Values of density and mean nearest-neighbour distance for crystals of space group P-6m2

Below are 11 crystals of space group P-6m2. Their density and mean nearest-neighbour distance come from calculations with RPBE, run in Quantum ESPRESSO. The mean atomic mass follows from the formula alone. No calculation of the crystal is needed for it.

| crystal | density (g/cm³) | mean atomic mass (u) | mean nearest-neighbour distance (Å) |
|---|---|---|---|
| Ca2Sc2As2C | 3.3 | 47.4 | 2.62 |
| Cd2BiCl | 5.5 | 117.3 | 2.98 |
| ZrTiN2 | 6.3 | 41.8 | 2.21 |
| Fe2CoNi | 8.2 | 57.3 | 2.53 |
| VWN2 | 11.3 | 65.7 | 2.14 |
| TaNbN2 | 11.3 | 75.5 | 2.24 |
| WMoN2 | 12.3 | 77.0 | 2.19 |
| IrMo3 | 12.6 | 120.0 | 2.77 |
| HfWN2 | 14.4 | 97.6 | 2.22 |
| IrRu3 | 14.5 | 123.9 | 2.67 |
| Pt3Ir | 20.6 | 194.4 | 2.78 |

Pt3Ir has the highest density in the table, 20.6 g/cm³. At the other end, Ca2Sc2As2C has the lowest density, 3.3 g/cm³. Most crystals with a higher mean atomic mass also have a higher density. This is a tendency, not a strict rule. The tendency does not hold everywhere. Take Cd2BiCl and VWN2. The mean atomic mass of Cd2BiCl is 117.3 u and that of VWN2 is 65.7 u, so Cd2BiCl has the higher mean atomic mass. Even so, the density of Cd2BiCl is lower than that of VWN2, 5.5 g/cm³ compared with 11.3 g/cm³. The atoms of Cd2BiCl are heavier than those of VWN2, yet Cd2BiCl is the less dense of the two. The reason is that they take up more room, 35.420 Å³ per atom against 9.661 Å³. Density is the mean atomic mass divided by the volume per atom, so the extra room more than makes up for the heavier atoms. The 3 crystals that contain iridium have a mean density of 15.9 g/cm³. For the rest, the mean is 9.1 g/cm³.